Formation energy, density and mean nearest-neighbour distance for a set of crystals of space group Pa-3

This table covers 7 crystals of space group Pa-3. For each, it gives the formation energy, density and mean nearest-neighbour distance, calculated with LDA in GPAW.

| crystal | formation energy (eV/atom) | density (g/cm³) | mean nearest-neighbour distance (Å) |
|---|---|---|---|
| GeO2 | -1.850 | 6.8 | 1.91 |
| FeS2 | -0.920 | 5.4 | 2.18 |
| PtAs2 | -0.552 | 10.9 | 2.43 |
| PdAs2 | -0.375 | 8.1 | 2.44 |
| NiAs2 | -0.311 | 7.6 | 2.35 |
| PtBi2 | -0.263 | 13.8 | 2.75 |
| GaAs | -0.196 | 5.9 | 2.42 |

The density ranges from 5.4 g/cm³ for FeS2 to 13.8 g/cm³ for PtBi2. A trend links the two properties. When the density is higher, the mean nearest-neighbour distance is usually larger as well. Compare GeO2 with FeS2. The density of GeO2 is higher, at 6.8 g/cm³ against 5.4 g/cm³. But its mean nearest-neighbour distance is smaller, at 1.91 Å against 2.18 Å. Along NiAs2 7.6 g/cm³, PdAs2 8.1 g/cm³, PtAs2 10.9 g/cm³, the density goes up at each step. The series differs in one element, which moves down its group.